Formation energy and effective hole mass of crystals that contain tin

For 17 crystals that contain tin we calculated the formation energy and effective hole mass with rev-vdW-DF2, using VASP, and collected the results in the table below.

\begin{tabular}{lrrr}
\hline
crystal & structure & formation energy (eV/atom) & hole mass (mₑ) \\
\hline
Ge3SnSe4 & P2\_1/m & -0.29 & 0.2 \\
Zr2Sn2Se7S & P3m1 & -0.89 & 0.3 \\
Ge6Sn2Se7S & Cm & -0.32 & 0.3 \\
Sn8Te3Se4S & Pm & -0.40 & 0.3 \\
PtSnSe2S2 & Pm & -0.44 & 0.3 \\
GeSnPb2S4 & Pm & -0.56 & 0.6 \\
ZrHfSn2Se4S4 & P3m1 & -1.01 & 0.6 \\
Sn3Se5S & P31m & -0.37 & 0.6 \\
ZrSn3Se5S3 & P3m1 & -0.67 & 0.7 \\
TiSnS4 & P-3m1 & -0.96 & 0.8 \\
SnS2 & CdI2 type & -0.51 & 0.8 \\
ZnSn2O3 & P4mm & -1.33 & 0.9 \\
Sn8TeO7 & Cm & -1.17 & 0.9 \\
Sn3PbO4 & Cm & -1.31 & 1.1 \\
SnPb2O3 & P2\_1/m & -1.32 & 1.2 \\
ZnGe2SnO4 & Cm & -1.25 & 1.6 \\
BaSn2PbF8 & C2/m & -2.78 & 2.6 \\
\hline
\end{tabular}

Ge3SnSe4 has the highest formation energy in the table, at -0.29 eV/atom. The lowest formation energy belongs to BaSn2PbF8, at -2.78 eV/atom. The effective hole mass and the formation energy mostly move in opposite directions: a larger effective hole mass usually comes with a lower formation energy. Sn3Se5S and Zr2Sn2Se7S are an example where the tendency fails: the effective hole mass of Sn3Se5S is larger (0.6 mₑ against 0.3 mₑ), and still its formation energy, -0.37 eV/atom, is higher than the -0.89 eV/atom found for Zr2Sn2Se7S. Averaging the formation energy over the 4 crystals that contain lead gives -1.49 eV/atom. The same average over the other crystals gives -0.74 eV/atom.